Density of states near the Fermi level, Young's modulus, elastic constant C13 and longitudinal speed of sound in crystals that contain niobium

With r2SCAN in the unnamed code, we calculate the density of states near the Fermi level, Young's modulus, elastic constant C13 and longitudinal speed of sound of 16 crystals that contain niobium and list them below.

| crystal | structure | DOS within 0.2 eV of the Fermi level (states/eV per atom) | Young's modulus (GPa) | C13 (GPa) | longitudinal speed of sound (km/s) |
|---|---|---|---|---|---|
| TaNbC2 | P-4m2 | 0.38 | 224.3 | 174.69 | 6.19 |
| TiNbSi | P3m1 | 0.66 | 95.0 | 106.82 | 5.67 |
| NbAlMoC | P-6m2 | 0.40 | 309.8 | 142.16 | 7.28 |
| Nb2WCN2 | P-6m2 | 0.23 | 494.2 | 149.91 | 7.51 |
| NbAlC2 | P-6m2 | 0.12 | 334.4 | 105.28 | 8.53 |
| Ta2NbGe3 | P-3m1 | 0.61 | 192.2 | 132.09 | 4.97 |
| NbW2C3 | P-6m2 | 0.35 | 549.0 | 156.45 | 7.14 |
| HfNbV2N4 | P-6m2 | 0.24 | 464.3 | 156.74 | 7.85 |
| HfNbSi2 | R-3m | 0.54 | 160.1 | 115.29 | 5.38 |
| TiTaNb2C4 | I-4m2 | 0.32 | 542.7 | 125.29 | 8.33 |
| Nb3Al2WC2 | P3m1 | 0.35 | 308.7 | 139.17 | 6.76 |
| HfTaNb2N4 | P-6m2 | 0.19 | 498.5 | 155.13 | 7.16 |
| ZrNbC2 | P-3m1 | 0.32 | 479.1 | 149.58 | 8.65 |
| TaNb3N4 | P-6m2 | 0.17 | 539.3 | 166.07 | 7.92 |
| Ti2NbAl5 | P4/mmm | 0.44 | 209.5 | 68.16 | 7.53 |
| HfNbC2 | I4_1/amd | 0.26 | 505.7 | 117.12 | 7.35 |

Where the density of states near the Fermi level is higher, the Young's modulus tends to be lower. NbW2C3 and NbAlC2 break the tendency. The density of states near the Fermi level is higher for NbW2C3 (0.35 states/eV per atom, against 0.12 states/eV per atom), while the Young's modulus is higher for NbW2C3 (549.0 GPa, against 334.4 GPa). Of all entries, NbW2C3 shows the highest Young's modulus (549.0 GPa), while TiNbSi shows the lowest Young's modulus (95.0 GPa). Such calculations say nothing about whether each crystal can be made. Some of the crystals listed exist only on paper.